For each of 8 crystals of four elements, we calculated the density of states near the Fermi level, density, degree of spin polarisation near the Fermi level and mean nearest-neighbour distance with PBE+D3(BJ), using GPAW, and the results are collected in the table below.

```
crystal            DOS within 0.2 eV of the Fermi level (states/eV per atom)  density (g/cm³)  degree of spin polarisation (%)  mean nearest-neighbour distance (Å)
CrMoGe2Te6 (R3)                                                          0.3            6.699                               10                                2.602
TaFeP2Cl2 (P-6m2)                                                        0.4            6.163                               15                                2.401
VGaSe2S2 (P-4m2)                                                         0.5            4.017                               60                                2.306
V2AsPS6 (Cm)                                                             0.5            3.435                              100                                2.233
ZrVAs2Cl2 (Pm)                                                           0.5            4.809                               66                                2.496
ZrTiBr3Cl3 (P31m)                                                        0.5            3.704                               80                                2.510
NbVSe2S2 (P3m1)                                                          0.6            5.345                               19                                2.451
CrWAs2Cl2 (P-6m2)                                                        0.7            7.397                               10                                2.505
```

Averaged over the 4 crystals that contain vanadium, the degree of spin polarisation near the Fermi level is 61 %. For the remaining crystals the average is 29 %. As a rule, though not without exceptions, the crystals whose degree of spin polarisation near the Fermi level is higher have a lower density. Look at ZrVAs2Cl2 and VGaSe2S2 to see that the rule is not strict: ZrVAs2Cl2 has a higher degree of spin polarisation near the Fermi level (66 % against 60 %), but a higher density (4.809 g/cm³ against 4.017 g/cm³).